Here are the mean nearest-neighbour distance and surface energy I calculated for 11 films with (001) faces that contain germanium, using PET-OMat-S as implemented in UPET 0.3.1.

| crystal | crystal structure | film | mean nearest-neighbour distance (Å) | surface energy (J/m²) |
|---|---|---|---|---|
| Ta3Si2Ge4(001) | C2 | 6.7 Å | 2.66 | 1.8 |
| FeMoGe2(001) | P2_1 | 9.8 Å | 2.39 | 1.8 |
| RuGe(001) | P2_13 | 7.2 Å | 2.50 | 1.6 |
| NiPdSiGe(001) | P2_1 | 5.6 Å | 2.38 | 0.8 |
| SiGeO4(001) | P2_1 | 21.1 Å | 1.66 | 1.4 |
| ZrSiGe(001) | C2/c | 4.5 Å | 2.57 | 1.3 |
| TiSiGe(001) | C2/c | 8.6 Å | 2.55 | 1.5 |
| TiGe2(001) | Fddd | 8.7 Å | 2.61 | 1.3 |
| PtGe2(001) | Pnnm | 4.4 Å | 2.49 | 0.9 |
| LiGe(001) | I4_1/amd | 22.9 Å | 2.71 | 0.4 |
| WGe(001) | P2_13 | 7.5 Å | 2.55 | 1.7 |

I looked for a link between the mean nearest-neighbour distance and the surface energy, but within this table there is none that stands out. With a mean nearest-neighbour distance of 2.39 Å, FeMoGe2(001) is almost level with NiPdSiGe(001) at 2.38 Å, but the surface energy is 1.8 J/m² for FeMoGe2(001) and 0.8 J/m² for NiPdSiGe(001).